For 8 crystals that contain gold, mean nearest-neighbour distance and density of states at the Fermi level were calculated with r2SCAN in the unnamed code and are tabulated below. The mean atomic mass is not a calculated result but follows from the formula.

| crystal | structure | mean nearest-neighbour distance (Å) | mean atomic mass (u) | DOS at the Fermi level (states/eV per atom) |
|---|---|---|---|---|
| AgAu7 | Pmmm | 2.9028 | 186 | 0.270 |
| Au4SnPbP4 | Amm2 | 2.3894 | 124 | 0.319 |
| NaAu2 | cubic Laves | 2.9355 | 139 | 0.224 |
| Ti3Au | Cu3Au type | 2.8664 | 85 | 1.722 |
| Gd2GaAu2P | P-6m2 | 2.7121 | 135 | 0.520 |
| AuSn | NiAs type | 2.8376 | 158 | 0.313 |
| Ni2AuSn | Heusler | 2.6558 | 108 | 0.496 |
| LiAuSb | half-Heusler | 2.7607 | 109 | 0.407 |

- Broadly, a crystal with a higher density of states at the Fermi level has a lower mean atomic mass.
- One case against the tendency is Gd2GaAu2P versus LiAuSb: density of states at the Fermi level 0.520 states/eV per atom against 0.407 states/eV per atom, but mean atomic mass 135 u against 109 u, so the mean atomic mass of Gd2GaAu2P is higher.
- The highest density of states at the Fermi level belongs to Ti3Au (1.722 states/eV per atom), the lowest to NaAu2 (0.224 states/eV per atom).